Each row of the table is one of 11 crystals that contain copper. The mean nearest-neighbour distance and density of states near the Fermi level are given for each. The calculations used PW91 and were run in VASP 6.6.1.

```json
[
  {"crystal": "Nb2CuRu", "structure": "P4/mmm", "mean nearest-neighbour distance (Å)": 2.7478, "DOS within 0.2 eV of the Fermi level (states/eV per atom)": 0.8},
  {"crystal": "CuW", "structure": "P4/mmm", "mean nearest-neighbour distance (Å)": 2.6321, "DOS within 0.2 eV of the Fermi level (states/eV per atom)": 0.8},
  {"crystal": "AlCu2Ru", "structure": "Heusler", "mean nearest-neighbour distance (Å)": 2.5707, "DOS within 0.2 eV of the Fermi level (states/eV per atom)": 0.6},
  {"crystal": "NiCuHg2", "structure": "P4/mmm", "mean nearest-neighbour distance (Å)": 2.7613, "DOS within 0.2 eV of the Fermi level (states/eV per atom)": 0.5},
  {"crystal": "Cu3AuSb4", "structure": "P2/m", "mean nearest-neighbour distance (Å)": 2.6851, "DOS within 0.2 eV of the Fermi level (states/eV per atom)": 0.4},
  {"crystal": "MgCu2", "structure": "cubic Laves", "mean nearest-neighbour distance (Å)": 2.6344, "DOS within 0.2 eV of the Fermi level (states/eV per atom)": 0.4},
  {"crystal": "Al3Ni2Cu", "structure": "P4mm", "mean nearest-neighbour distance (Å)": 2.4712, "DOS within 0.2 eV of the Fermi level (states/eV per atom)": 0.4},
  {"crystal": "ZnNiCu2", "structure": "P4/mmm", "mean nearest-neighbour distance (Å)": 2.5518, "DOS within 0.2 eV of the Fermi level (states/eV per atom)": 0.3},
  {"crystal": "AlCu3", "structure": "Fm-3m", "mean nearest-neighbour distance (Å)": 2.5382, "DOS within 0.2 eV of the Fermi level (states/eV per atom)": 0.3},
  {"crystal": "SrCaCu2O4", "structure": "I4/mmm", "mean nearest-neighbour distance (Å)": 2.1143, "DOS within 0.2 eV of the Fermi level (states/eV per atom)": 0.2},
  {"crystal": "CaCuO2", "structure": "P4/mmm", "mean nearest-neighbour distance (Å)": 2.0829, "DOS within 0.2 eV of the Fermi level (states/eV per atom)": 0.2}
]
```

The density of states near the Fermi level and the mean nearest-neighbour distance tend to rise together in this table. A crystal with a higher density of states near the Fermi level will most often have a larger mean nearest-neighbour distance. A few may break the pattern. The trend does not hold for every pair. Compare AlCu2Ru with Cu3AuSb4. The density of states near the Fermi level of AlCu2Ru is 0.6 states/eV per atom, that of Cu3AuSb4 is 0.4 states/eV per atom. But the mean nearest-neighbour distance of AlCu2Ru is smaller, at 2.5707 Å against 2.6851 Å. For NiCuHg2 the mean nearest-neighbour distance is 2.7613 Å. No crystal in the table goes above that. For CaCuO2 it is 2.0829 Å, and none goes below.